Effective electron mass, minimum direct gap and effective hole mass of crystals of four elements

Calculated values of effective electron mass, minimum direct gap and effective hole mass for 7 crystals of four elements follow. Method: revPBE, program: Quantum ESPRESSO. Before the calculations, each structure was relaxed using PBEsol. The mean atomic mass is derived from the composition alone, not from the calculations.

\begin{tabular}{lrrrrr}
\hline
crystal & structure & electron mass (mₑ) & minimum direct gap (eV) & hole mass (mₑ) & mean atomic mass (u) \\
\hline
Al2GaB2N5 & R3m & 0.413 & 3.6 & 0.69 & 21.53 \\
AlGaB2N4 & P3m1 & 0.729 & 3.0 & 1.12 & 21.79 \\
LaAl2BiO6 & I-42m & 0.309 & 2.8 & 1.26 & 49.78 \\
YAl2GaN4 & P-42m & 0.243 & 2.7 & 1.59 & 33.58 \\
Cs2TeI3Cl3 & R3m & 0.498 & 2.1 & 1.59 & 97.83 \\
Rb2TeI3Cl3 & R3m & 0.472 & 2.1 & 1.64 & 87.29 \\
Al2InB2N5 & R3m & 0.483 & 1.0 & 0.71 & 26.04 \\
\hline
\end{tabular}

The effective hole mass ranges from 0.69 mₑ for Al2GaB2N5 to 1.64 mₑ for Rb2TeI3Cl3. A larger effective hole mass tends to go with a higher mean atomic mass in this set. AlGaB2N4 and Al2InB2N5 go against this: AlGaB2N4 has the larger effective hole mass (1.12 mₑ against 0.71 mₑ), yet its mean atomic mass is lower, 21.79 u against 26.04 u. For the remaining entries the mean effective hole mass is 1.52 mₑ, against 0.84 mₑ for the 3 that contain boron. Some of these crystals exist only on paper, and calculations of this kind do not show which of them can be made.